Crystals of space group P4/mmm and their formation energy and minimum direct gap

We calculated the formation energy and minimum direct gap of 13 crystals of space group P4/mmm with PBE, using SIESTA 5.4.2, and the results are collected in the table. The column for mean atomic mass is determined by the formula alone, not by the calculations.

```
crystal      formation energy (eV/atom)  minimum direct gap (eV)  mean atomic mass (u)
Ba3CdP2O                         -1.312                     0.70                 86.05
BaHf2SnO6                        -2.975                     3.13                 70.90
Zr3SnPb2O9                       -2.454                     2.14                 63.38
SrZr3Pb2O9                       -2.809                     2.67                 61.31
Zr2SnPbO6                        -2.457                     2.04                 60.44
Sc2BiBrO4                        -2.471                     2.52                 55.35
BaTi2PbO6                        -2.815                     1.94                 53.63
NaTaSO2                          -2.102                     1.33                 53.60
ZrHfGe2O6                        -2.145                     1.35                 51.10
ScInN2                           -0.924                     0.51                 46.95
BaHfAl2O6                        -2.884                     2.50                 46.58
TiGe2SnO6                        -1.557                     1.82                 40.78
RbCa2Nb3O10                      -2.857                     2.01                 37.77
```

No crystal in the table exceeds ScInN2 in formation energy, which reaches -0.924 eV/atom there, and none falls below BaHf2SnO6, at -2.975 eV/atom. The formation energy and the minimum direct gap tend to run against each other. Where the formation energy is higher, the minimum direct gap is mostly smaller. Zr3SnPb2O9 does not fit this tendency: its formation energy is higher than that of BaTi2PbO6 (-2.454 eV/atom against -2.815 eV/atom), yet its minimum direct gap is larger (2.14 eV against 1.94 eV).